Calculated work function, surface energy and mean nearest-neighbour distance of films with (100) faces that contain silicon

Calculated values of the work function, surface energy and mean nearest-neighbour distance follow for 11 films with (100) faces that contain silicon. The method is PBEsol, and the program is the unnamed code.

```
crystal          crystal structure   film  work function (eV)  surface energy (J/m²)  mean nearest-neighbour distance (Å)
BaPt4Si4(100)                 I4/m  4.2 Å                4.56                   1.26                                 2.46
ThCu2Si2(100)               P4/nmm  4.1 Å                4.15                   1.62                                 2.45
NiPtSiGe(100)               Pmn2_1  7.1 Å                4.82                   1.70                                 2.33
CoNi2Si6(100)                 Immm  5.7 Å                4.93                   1.77                                 2.29
ZrHfSi2(100)                Pmn2_1  5.6 Å                3.84                   2.06                                 2.53
ZrTiSi2(100)                Pmn2_1  3.7 Å                4.07                   2.14                                 2.50
CeCo2Si2(100)               I4/mmm  5.8 Å                4.02                   2.17                                 2.36
ThFe2Si2(100)               I4/mmm  4.0 Å                4.24                   2.23                                 2.37
TiSi2(100)                    Cmcm  3.5 Å                4.43                   2.36                                 2.43
Ti2NiPtSi2(100)             Pmn2_1  3.7 Å                4.46                   2.47                                 2.40
TiNiSi(100)                   Pnma  6.1 Å                4.66                   2.90                                 2.33
```

The mean nearest-neighbour distance ranges from 2.29 Å for CoNi2Si6(100) to 2.53 Å for ZrHfSi2(100). In most cases, a crystal whose mean nearest-neighbour distance is larger has a smaller work function. Compare BaPt4Si4(100) with CeCo2Si2(100): the mean nearest-neighbour distance is 2.46 Å and 2.36 Å, so BaPt4Si4(100) has the larger mean nearest-neighbour distance. The work function of BaPt4Si4(100) (4.56 eV) is nevertheless larger than that of CeCo2Si2(100) (4.02 eV).